The table lists electron affinity, ionisation energy and mean nearest-neighbour distance for 18 films that contain cadmium, calculated with PBE in Quantum ESPRESSO 7.5.

| crystal | crystal structure | film | electron affinity (eV) | ionisation energy (eV) | mean nearest-neighbour distance (Å) |
|---|---|---|---|---|---|
| CdTe(10-10) | wurtzite | 12.1 Å | 4.12 | 5.300 | 2.820 |
| Cd6Te5Se(10-10) | P31m | 20.8 Å | 4.35 | 5.309 | 2.782 |
| ZnCd2Te3(11-20) | P3m1 | 6.8 Å | 3.76 | 5.282 | 2.733 |
| ZnCdHgTe3(010) | Cm | 9.2 Å | 4.05 | 5.160 | 2.708 |
| Cd2TeSe(110) | – | 9 Å, Se at the surface | 4.27 | 5.382 | 2.693 |
| ZnCdTe2(11-20) | R3m | 6.8 Å | 3.71 | 5.272 | 2.689 |
| CaCdAsCl(11-20) | P-6m2 | 7.0 Å | 2.83 | 4.495 | 2.646 |
| HgCdSe2(11-20) | P3m1 | 4.4 Å | 4.01 | 5.720 | 2.596 |
| Cd2AsCl(11-20) | P3m1 | 9.0 Å | 4.36 | 5.146 | 2.592 |
| Cd5HgS6(010) | Cm | 12.6 Å | 4.65 | 5.859 | 2.522 |
| Zn2Cd3Se3S2(010) | Cm | 8.3 Å | 4.21 | 5.842 | 2.428 |
| CdF2(110) | fluorite | 9.7 Å | 4.64 | 7.323 | 2.330 |
| CdZnS2(11-20) | R3m | 4.0 Å | 3.71 | 6.087 | 2.326 |
| Mg2ZnCdO4(11-20) | R3m | 7.8 Å | 4.47 | 5.805 | 1.982 |
| ZnCdO2(11-20) | R3m | 5.1 Å | 4.59 | 5.680 | 1.969 |
| AlInCdO4(11-20) | R3m | 5.0 Å | 4.71 | 5.605 | 1.955 |
| Zn3CdO4(11-20) | P3m1 | 5.0 Å | 4.60 | 5.906 | 1.949 |
| Cd2As2O7(110) | C2/m | 16.7 Å | 5.51 | 7.239 | 1.824 |

The largest mean nearest-neighbour distance is found for CdTe(10-10) and the smallest mean nearest-neighbour distance for Cd2As2O7(110), at 2.820 Å and 1.824 Å. In most cases, the ionisation energy decreases as the mean nearest-neighbour distance increases. An exception: the mean nearest-neighbour distance of CdTe(10-10) is larger than that of CaCdAsCl(11-20) (2.820 Å against 2.646 Å), whereas its ionisation energy is higher (5.300 eV against 4.495 eV). Cd6Te5Se(10-10) is a further exception: its mean nearest-neighbour distance is larger than that of Cd2AsCl(11-20) (2.782 Å against 2.592 Å), yet its ionisation energy is higher (5.309 eV against 5.146 eV).